Using UPET with PET-OMat-S, the change in volume per atom and distance to the site's neighbours were calculated for 13 point defects in crystals that contain silicon, and the results are collected in the table below.

```
crystal	crystal structure	defect	change in volume (%)	mean distance to neighbours (Å)
CoCuSi2	Pmc2_1	12.5% Pt	2.38	2.4621
Y2Si2O7	C2/m	B-doped, cell of 33 atoms	-2.15	1.5062
W2Mo2Si5Ge3	Amm2	16.7% Sn	2.82	2.7996
SiO2	C2	As-doped, cell of 36 atoms	1.19	2.2942
Zr3HfSi8	C222	16.7% W	-2.86	2.9388
Si	I4_1/amd	3.12% In	3.53	2.8286
Si7Ge	P-43m	As-doped, cell of 32 atoms	-0.16	2.4420
SrCaSi	Pnma	12.5% As	-0.20	3.3240
SiSn	P3m1	P-doped, cell of 24 atoms	0.06	2.5665
CoSi	CsCl type	Ru-doped, cell of 32 atoms	1.36	2.4821
Si3Ge	Cmcm	B-doped, cell of 32 atoms	-2.57	2.1084
TiTaSi4	P2_1/m	12.5% Bi	12.14	2.9139
MoSiC2	P6_3mc	12.5% Ta	0.85	2.1134
```

In this table, there is no clear relation between the change in volume per atom and the distance to the site's neighbours. Looking at the change in volume per atom, the two ends of the range are TiTaSi4 with 12.5% Bi with 12.14 % and Zr3HfSi8 with 16.7% W with -2.86 %.